This table covers mean nearest-neighbour distance and density for 14 crystals that contain oxygen. The numbers come from calculations. They were run in SIESTA with PBEsol+D3(BJ).

| crystal | structure | mean nearest-neighbour distance (Å) | density (g/cm³) |
|---|---|---|---|
| Sr3PbO | Pm-3m | 2.734 | 6.27 |
| Ca4Bi2O | I4/mmm | 2.638 | 5.70 |
| BaBiBrO2 | I4mm | 2.546 | 7.15 |
| SrO | rock salt | 2.545 | 5.22 |
| SrBi2O6 | P-31m | 2.193 | 6.93 |
| Ba2AgSbO6 | I4/m | 2.154 | 6.99 |
| NaLi3O2 | Pn-3m | 2.107 | 2.19 |
| Mg3ZnO4 | P-43m | 1.975 | 3.54 |
| MgZnO2 | P3m1 | 1.964 | 4.33 |
| MgGeO3 | R-3 | 1.910 | 4.90 |
| Li2O | rutile | 1.863 | 1.82 |
| Al2O3 | R-3 | 1.847 | 3.81 |
| SrCa2P2O8 | R-3m | 1.741 | 4.03 |
| MgCdS2O8 | Amm2 | 1.608 | 3.99 |

Among these crystals, BaBiBrO2 has the highest density. Li2O has the lowest one. The density tends to follow the mean nearest-neighbour distance. Crystals whose mean nearest-neighbour distance is larger mostly have a density that is higher.

Not every pair fits. NaLi3O2 has the larger mean nearest-neighbour distance, 2.107 Å compared with 1.741 Å for SrCa2P2O8. Its density, 2.19 g/cm³, is lower than the 4.03 g/cm³ of SrCa2P2O8. Group the crystals by whether they contain bismuth. The 3 that do average 6.59 g/cm³ in density. The others average 4.28 g/cm³.